For 19 crystals that contain aluminium, the volume per atom, elastic constant C11 and elastic constant C33 given below were calculated with PET-OMAD-S+D3(BJ) in UPET 0.3.1.

```json
[
  {"crystal": "AlGaInN3", "structure": "P3m1", "volume per atom (Å³)": 12.2, "C11 (GPa)": 280, "C33 (GPa)": 353.3},
  {"crystal": "Al5SbAs2P2", "structure": "I-4m2", "volume per atom (Å³)": 22.3, "C11 (GPa)": 123, "C33 (GPa)": 106.7},
  {"crystal": "GaAlN2", "structure": "R-3m", "volume per atom (Å³)": 8.7, "C11 (GPa)": 556, "C33 (GPa)": 583.8},
  {"crystal": "CaAl2S4", "structure": "spinel", "volume per atom (Å³)": 20.1, "C11 (GPa)": 82, "C33 (GPa)": 108.0},
  {"crystal": "Al2Ga5InS8", "structure": "P3m1", "volume per atom (Å³)": 20.8, "C11 (GPa)": 106, "C33 (GPa)": 53.7},
  {"crystal": "Al2SeS", "structure": "P6_3mc", "volume per atom (Å³)": 21.9, "C11 (GPa)": 101, "C33 (GPa)": 45.9},
  {"crystal": "AlGa2N3", "structure": "I-4m2", "volume per atom (Å³)": 10.9, "C11 (GPa)": 362, "C33 (GPa)": 272.1},
  {"crystal": "Al2SeS", "structure": "R3m", "volume per atom (Å³)": 21.8, "C11 (GPa)": 104, "C33 (GPa)": 50.2},
  {"crystal": "YAl2InN4", "structure": "R3m", "volume per atom (Å³)": 10.6, "C11 (GPa)": 395, "C33 (GPa)": 462.4},
  {"crystal": "Al2SeS", "structure": "P-6m2", "volume per atom (Å³)": 21.8, "C11 (GPa)": 101, "C33 (GPa)": 52.1},
  {"crystal": "YScAl2N4", "structure": "R-3m", "volume per atom (Å³)": 10.2, "C11 (GPa)": 425, "C33 (GPa)": 479.5},
  {"crystal": "GaAlP2", "structure": "P-4m2", "volume per atom (Å³)": 19.8, "C11 (GPa)": 154, "C33 (GPa)": 124.4},
  {"crystal": "Y2Al5InN8", "structure": "R-3m", "volume per atom (Å³)": 10.1, "C11 (GPa)": 436, "C33 (GPa)": 518.3},
  {"crystal": "Al4InP5", "structure": "R3m", "volume per atom (Å³)": 20.8, "C11 (GPa)": 143, "C33 (GPa)": 156.3},
  {"crystal": "Mg2AlAgS4", "structure": "I-42m", "volume per atom (Å³)": 21.0, "C11 (GPa)": 85, "C33 (GPa)": 79.1},
  {"crystal": "Al2AsP", "structure": "R3m", "volume per atom (Å³)": 21.1, "C11 (GPa)": 140, "C33 (GPa)": 146.9},
  {"crystal": "ScAl2GaN4", "structure": "P-42m", "volume per atom (Å³)": 11.4, "C11 (GPa)": 245, "C33 (GPa)": 249.7},
  {"crystal": "AlB3P4", "structure": "P-4m2", "volume per atom (Å³)": 13.1, "C11 (GPa)": 258, "C33 (GPa)": 285.4},
  {"crystal": "Sc2AlInN4", "structure": "P3m1", "volume per atom (Å³)": 13.2, "C11 (GPa)": 233, "C33 (GPa)": 143.8}
]
```

Ordered by elastic constant C33, the crystals fall roughly into the same order of elastic constant C11. One departure from this trend concerns CaAl2S4 and Al2SeS (R3m). Although the elastic constant C33 of CaAl2S4 is higher (108.0 GPa versus 50.2 GPa), its elastic constant C11 is lower (82 GPa versus 104 GPa).